### Table of density and volume per atom for crystals of space group P3m1 that contain hydrogen

Scope: 15 crystals of space group P3m1 that contain hydrogen. Quantities: density and volume per atom. Method: PBE, run in VASP. Unlike the other columns, the mean atomic mass is fixed by the formula alone.

```
crystal  density (g/cm³)  mean atomic mass (u)  volume per atom (Å³)
Pb2H                 9.9                   138                 23.21
Hf4H3               12.2                   102                 13.94
Sn2H3Br              2.8                    53                 31.47
BaH2                 3.4                    46                 22.44
ZnGaSiH              4.1                    41                 16.70
CaGaSiH              3.3                    35                 17.26
InH2F3               4.1                    29                 11.87
BaMg3H4              2.6                    27                 17.03
ZrH5                 2.9                    16                  9.24
Li2MgH               1.0                    10                 16.07
NaH2                 1.1                     8                 12.45
Li2AlH5              1.1                     6                  8.35
LiH                  0.7                     4                  9.33
Li3H8                0.4                     3                 11.37
LiH5                 0.6                     2                  5.12
```

As a rule, the volume per atom is larger for the crystals whose mean atomic mass is higher. One exception is Hf4H3 against CaGaSiH: Hf4H3 has the higher mean atomic mass (102 u against 35 u), yet its volume per atom is smaller (13.94 Å³ against 17.26 Å³). Sn2H3Br has the largest volume per atom in the table, 31.47 Å³, and LiH5 the smallest, 5.12 Å³. For the 5 crystals that contain lithium, the mean volume per atom is 10.05 Å³, compared with 17.56 Å³ for the others.